**Summary of lattice parameter a, density and lattice parameter b across crystals of space group P2_1/c that contain selenium**

This table holds lattice parameter a, density and lattice parameter b of 7 crystals of space group P2_1/c that contain selenium, each computed with PET-MAD-S 1.6 using UPET.

| crystal | a (Å) | density (g/cm³) | b (Å) |
|---|---|---|---|
| SrPSe3 | 7.04 | 4.318 | 7.88 |
| SnPSe3 | 6.93 | 4.805 | 7.75 |
| La2Se2O | 8.97 | 6.095 | 7.46 |
| ZrHfSe4 | 7.13 | 6.389 | 6.61 |
| ZrSe2 | 6.54 | 5.716 | 6.60 |
| CoAuSe4 | 6.70 | 8.102 | 5.89 |
| TaSeN | 5.75 | 10.310 | 5.66 |

- The density is highest for TaSeN and lowest for SrPSe3, at 10.310 g/cm³ and 4.318 g/cm³.
- Where the density is higher, the lattice parameter b is smaller in most cases.
- Not every pair follows this. For La2Se2O the density is 6.095 g/cm³, for ZrSe2 it is 5.716 g/cm³, yet the lattice parameter b of La2Se2O, at 7.46 Å, is larger than the 6.60 Å of ZrSe2.